## Table of effective electron mass and minimum direct gap for sheets that contain oxygen

We calculated the effective electron mass and minimum direct gap of 9 sheets that contain oxygen. The method was PBE+D3(BJ), and the program was Quantum ESPRESSO.

| crystal | form | electron mass (mₑ) | minimum direct gap (eV) |
|---|---|---|---|
| Bi2S2O | single layer | 0.135 | 0.96 |
| Sb2IBrO2 | single layer | 0.221 | 1.92 |
| InBrO | 2 layers | 0.295 | 2.25 |
| Ge2CO2 | 2 layers | 0.306 | 1.61 |
| PbO | 3 layers | 0.318 | 2.43 |
| SrH4O3 | 2 layers | 0.524 | 4.19 |
| LaIO | single layer | 0.610 | 3.46 |
| CaH2O2 | single layer | 0.761 | 3.70 |
| Mg4H2O5 | single layer | 0.867 | 2.61 |

The table shows a trend. When the effective electron mass is larger, the minimum direct gap is mostly larger too. Compare Mg4H2O5 and SrH4O3: effective electron mass 0.867 mₑ and 0.524 mₑ, minimum direct gap 2.61 eV and 4.19 eV. Here the crystal with the larger effective electron mass has the smaller minimum direct gap, against the trend.